**Comparing density of states near the Fermi level, mean nearest-neighbour distance and layer spacing across sheets that contain bromine**

We calculated density of states near the Fermi level, mean nearest-neighbour distance and layer spacing for 8 sheets that contain bromine. The method was PBE+D3(BJ) and the program was the unnamed code. The results are collected in the table below.

| crystal | form | DOS within 0.2 eV of the Fermi level (states/eV per atom) | mean nearest-neighbour distance (Å) | layer spacing (Å) |
|---|---|---|---|---|
| TaAsBr | 4 layers | 0.98 | 2.6033 | 6.3104 |
| VBrO | 2 layers | 0.77 | 2.1329 | 8.3163 |
| TiBr3 | 2 layers | 0.73 | 2.5706 | 6.2140 |
| Ti2Br3Cl3 | 2 layers | 0.72 | 2.4763 | 6.0493 |
| CuBr2 | 3 layers | 0.71 | 2.4153 | 5.9023 |
| MoPBr | 2 layers | 0.54 | 2.4962 | 6.2223 |
| ZnCuAsBr | 4 layers | 0.25 | 2.4196 | 7.0009 |
| Sb4As3Br3 | 2 layers | 0.13 | 2.8063 | 9.4561 |

Of all the crystals here, TaAsBr has the highest density of states near the Fermi level, with 0.98 states/eV per atom. The lowest density of states near the Fermi level is found for Sb4As3Br3, with 0.13 states/eV per atom. The layer spacing and the density of states near the Fermi level show no clear relation in this table. It helps to look at a subset. Among the crystals, 3 contain arsenic. Their mean density of states near the Fermi level is 0.45 states/eV per atom, against 0.69 states/eV per atom for the remaining ones.